# Maximum shift of a host atom and outward shift of the neighbours for a set of titanium vacancies

The table below lists the maximum shift of a host atom and outward shift of the neighbours of 8 titanium vacancies, as calculated with PBEsol in VASP.

```
crystal     crystal structure                                                      defect  max. shift of a host atom (Å)  mean outward shift of neighbours (Å)
Ti2NiPdSi4                 Pm                 Ti vacancy (11-fold site), cell of 31 atoms                          0.383                                  -0.1
TiCoCuO4                 Imma                                Ti vacancy, cell of 27 atoms                          0.253                                   0.2
KLaTi2O6               P4/mmm                                Ti vacancy, cell of 39 atoms                          0.206                                   0.1
TiSi                     Pnma                                Ti vacancy, cell of 31 atoms                          0.135                                  -0.1
TiTaWN3                  P3m1                                Ti vacancy, cell of 23 atoms                          0.107                                   0.1
TiAlGa                 I4_1md  Ti vacancy (next to 6 Al, 4 Ga and 2 Ti), cell of 23 atoms                          0.094                                   0.0
Ti4CN3                   Cmmm          Ti vacancy (next to 1 C and 5 N), cell of 31 atoms                          0.085                                   0.1
Ti4In2CN                P-3m1                  Ti vacancy (next to 3 C), cell of 31 atoms                          0.082                                   0.1
```

Of the crystals listed, the Ti vacancy in Ti2NiPdSi4 has the largest maximum shift of a host atom, at 0.383 Å, and the Ti vacancy in Ti4In2CN the smallest maximum shift of a host atom, at 0.082 Å. The table offers no clear connection between the outward shift of the neighbours of a crystal and its maximum shift of a host atom. A mean maximum shift of a host atom of 0.091 Å is found for the 3 crystals that contain nitrogen, as against 0.214 Å for the rest of the table.